I used VASP with PBE+D3(BJ) to calculate the formation energy and mean nearest-neighbour distance of 15 crystals that contain lithium, and the table lists the results.

\begin{tabular}{lrr}
\hline
crystal & formation energy (eV/atom) & mean nearest-neighbour distance (Å) \\
\hline
Li3AuH4O4 (Cm) & -1.2957 & 1.324 \\
LiInNCl (R3m) & -0.7239 & 2.291 \\
Li4C2N3F3 (P-62m) & -0.4411 & 1.580 \\
LiBH8O7 (P-1) & -1.2962 & 1.139 \\
CaLi2SiO4 (P-3m1) & -2.1750 & 1.929 \\
Li2MgO2 (P-3m1) & -2.3329 & 1.947 \\
LiCuBr2 (P-4m2) & -0.9977 & 2.483 \\
Li2Ag4Se3 (P-3m1) & -0.2690 & 2.652 \\
LiVNCl (P-6m2) & -0.8595 & 2.136 \\
LiMgAs (P4/nmm) & -0.7274 & 2.581 \\
LiInSn (half-Heusler) & -0.2300 & 2.898 \\
Li2AuSb (F-43m) & -0.5871 & 2.801 \\
LiAlGe (I4\_1md) & -0.0076 & 2.606 \\
Li3AlGa2S6 (C2) & -1.0092 & 2.325 \\
LiInCl4 (R-3m) & -1.2512 & 2.421 \\
\hline
\end{tabular}

The formation energy ranges from -2.3329 eV/atom for Li2MgO2 to -0.0076 eV/atom for LiAlGe. Where one crystal has a higher formation energy than another, its mean nearest-neighbour distance is in most cases larger too. Li4C2N3F3 does not fit this tendency: its formation energy is higher than that of LiInCl4 (-0.4411 eV/atom against -1.2512 eV/atom), yet its mean nearest-neighbour distance is smaller (1.580 Å against 2.421 Å). Li3AuH4O4 and Li2MgO2 also depart from the tendency. Although the formation energy of Li3AuH4O4 is higher, at -1.2957 eV/atom compared with -2.3329 eV/atom for Li2MgO2, its mean nearest-neighbour distance (1.324 Å) is smaller than that of Li2MgO2 (1.947 Å).